Point defects in crystals that contain lithium: calculated maximum gap near the Fermi level and maximum atomic spin moment

We calculated the maximum gap near the Fermi level and maximum atomic spin moment of 12 point defects in crystals that contain lithium with r2SCAN+rVV10 in the unnamed code. The results are collected in the table below. All structures had first been relaxed with r2SCAN. The properties were then calculated with another method.

| crystal | crystal structure | defect | max. gap near the Fermi level (eV) | max. spin moment of an atom (μB) |
|---|---|---|---|---|
| LiSiBO4 | I-4 | Zn-doped, cell of 35 atoms | 6.055 | 0.138 |
| Li2MnO3 | C2/m | P-doped, cell of 36 atoms | 0.846 | 2.523 |
| Li2CrO4 | Cmcm | 12.5% V | 2.556 | 0.235 |
| LiCr3O8 | Pnnm | O interstitial, cell of 49 atoms | 1.284 | 2.298 |
| LiCoO2 | R-3m | F interstitial, cell of 29 atoms | 0.998 | 0.397 |
| LiNbO3 | R3c | Lu-doped, cell of 40 atoms | 2.599 | 0.735 |
| BaLi2GeS4 | I-42m | Ba vacancy, cell of 31 atoms | 2.694 | 0.122 |
| Li6BrClO2 | P4/mmm | Ni-doped, cell of 30 atoms | 1.199 | 0.780 |
| Li2CuWMoO8 | P1 | Li vacancy (site 1 of 2), cell of 25 atoms | 1.207 | 0.712 |
| LiF | rock salt | F vacancy, cell of 31 atoms | 6.212 | 0.017 |
| LiCrSi2O6 | C2/c | Si-on-Cr antisite, cell of 40 atoms | 1.242 | 3.059 |
| LiLa2FeO6 | R-3 | La vacancy, cell of 39 atoms | 0.828 | 2.389 |

- Among these crystals, the maximum atomic spin moment ranges from 0.017 μB for the F vacancy in LiF to 3.059 μB for the Si-on-Cr antisite in LiCrSi2O6.
- The maximum gap near the Fermi level and the maximum atomic spin moment tend to move in opposite directions: a larger maximum gap near the Fermi level usually goes with a smaller maximum atomic spin moment.
- The O interstitial in LiCr3O8 and the F interstitial in LiCoO2 do not follow this tendency. The O interstitial in LiCr3O8 has the larger maximum gap near the Fermi level (1.284 eV against 0.998 eV), but its maximum atomic spin moment is larger (2.298 μB against 0.397 μB).